Calculated defect formation energy and maximum shift of a host atom for point defects in crystals that contain aluminium

The table below lists the defect formation energy and maximum shift of a host atom of 9 point defects in crystals that contain aluminium, all calculated with MACE-MPA-0 in MACE 0.3.16.

| crystal | crystal structure | defect | defect formation energy (eV) | max. shift of a host atom (Å) |
|---|---|---|---|---|
| MgAl2Cu | Cmcm | Al interstitial, cell of 33 atoms | 1.8 | 2.723 |
| Al2In4Sb5P | P3m1 | Al vacancy (next to 3 P and 1 Sb), cell of 35 atoms | 1.5 | 2.277 |
| Al2O3 | C2/m | O interstitial, cell of 31 atoms | 2.3 | 0.367 |
| ScAlIn2O6 | R3 | In-on-Al antisite, cell of 40 atoms | 3.9 | 0.208 |
| Al5As3P2 | Imm2 | Al-on-As antisite (site 2 of 2), cell of 30 atoms | 2.6 | 0.118 |
| Al2PN | R3m | Li interstitial, +0.75% biaxial strain in the (0001) plane, cell of 29 atoms | 0.0 | 0.108 |
| Al2Pt | antifluorite | Pt interstitial, cell of 49 atoms | 1.2 | 0.096 |
| AlAs | Imm2 | As-on-Al antisite, −1.6% biaxial strain in the (110) plane, cell of 32 atoms | 2.7 | 0.083 |
| Al | P6_3/mmc | Al vacancy (site 2 of 2), cell of 47 atoms | 0.7 | 0.040 |

There is no clear trend linking maximum shift of a host atom to defect formation energy among these crystals. The In-on-Al antisite in ScAlIn2O6 has the highest defect formation energy in the table at 3.9 eV, and the Li interstitial in Al2PN the lowest at 0.0 eV. Note on the defects: they are neutral, and atoms are exchanged with the pure elements in the energies.